### Mean nearest-neighbour distance and surface energy for films with (110) faces

The table lists the mean nearest-neighbour distance and surface energy of 16 films with (110) faces, calculated with SevenNet-0+D3(BJ) in SevenNet 0.13.0.

```
crystal           crystal structure    film  mean nearest-neighbour distance (Å)  surface energy (J/m²)
CdSe(110)               zinc blende   6.4 Å                                2.617                    0.5
InAlN2(110)                   I-42d   8.4 Å                                1.921                    2.0
RbI(110)                  CsCl type  12.3 Å                                3.777                    0.2
SrO(110)                  rock salt   3.6 Å                                2.313                    1.0
LiCl(110)                 rock salt   3.6 Å                                2.312                    0.4
MgSnP2(110)                   I-42d   6.3 Å                                2.488                    0.8
Ta2O5(110)                     Cmmm   7.4 Å                                1.900                    0.8
HfSiO4(110)                I4_1/amd  11.7 Å                                1.719                    1.6
ZrTiO4(110)                    C2/m  10.9 Å                                1.919                    0.8
InP(110)                zinc blende  10.5 Å                                2.530                    0.7
Ca3BN3(110)                  P4/mmm   5.0 Å                                1.874                    0.8
LaOF(110)              half-Heusler   4.1 Å                                2.291                    0.7
Ba2YNbO6(110)                 Fm-3m   8.9 Å                                2.177                    1.4
Cs3I2Br(110)                 P4/mmm  12.5 Å                                3.808                    0.2
GaSb(110)               zinc blende   6.4 Å                                2.634                    0.6
Cs2TiBr2Cl4(110)               Imm2  12.0 Å                                2.678                    0.1
```

There is a general tendency for the mean nearest-neighbour distance to be smaller in crystals where the surface energy is higher. Ba2YNbO6(110) goes against this tendency. Its surface energy is higher than that of Ca3BN3(110) (1.4 J/m² against 0.8 J/m²), yet its mean nearest-neighbour distance is larger (2.177 Å against 1.874 Å). The surface energy is highest for InAlN2(110) and lowest for Cs2TiBr2Cl4(110), with values of 2.0 J/m² and 0.1 J/m².